### Point defects in crystals that contain nitrogen compared by gap between filled and empty levels, substitution energy and change in volume per atom

For 6 point defects in crystals that contain nitrogen, the gap between filled and empty levels, substitution energy and change in volume per atom below were calculated with rev-vdW-DF2 in VASP.

| crystal | crystal structure | defect | gap between filled and empty levels (eV) | substitution energy (eV) | change in volume (%) |
|---|---|---|---|---|---|
| AlB3N4 | Pm | Ge-doped, cell of 32 atoms | 0.1 | 4.09 | 3.0 |
| AlBN2 | Cm | C-doped, cell of 36 atoms | 0.2 | 3.95 | 1.1 |
| H6C6Br3N | P2_1/m | S-doped, cell of 32 atoms | 0.4 | 1.29 | −1.4 |
| BN | Fmm2 | O-doped, +0.75% biaxial strain in the (010) plane, cell of 24 atoms | 0.0 | 1.03 | −5.2 |
| ReNCl4 | I4 | W-doped, cell of 24 atoms | 0.0 | −0.33 | −0.1 |
| BSbN2 | P-3m1 | O-doped, cell of 32 atoms | 0.0 | −3.00 | −1.3 |

Where the substitution energy is higher, the gap between filled and empty levels is mostly larger as well. Compare Ge-doped AlB3N4 and S-doped H6C6Br3N: the substitution energy is 4.09 eV against 1.29 eV, the gap between filled and empty levels 0.1 eV against 0.4 eV, so Ge-doped AlB3N4 combines a higher substitution energy with a gap between filled and empty levels that is smaller.

Each defect is neutral, and its energy assumes that atoms are exchanged with the pure elements.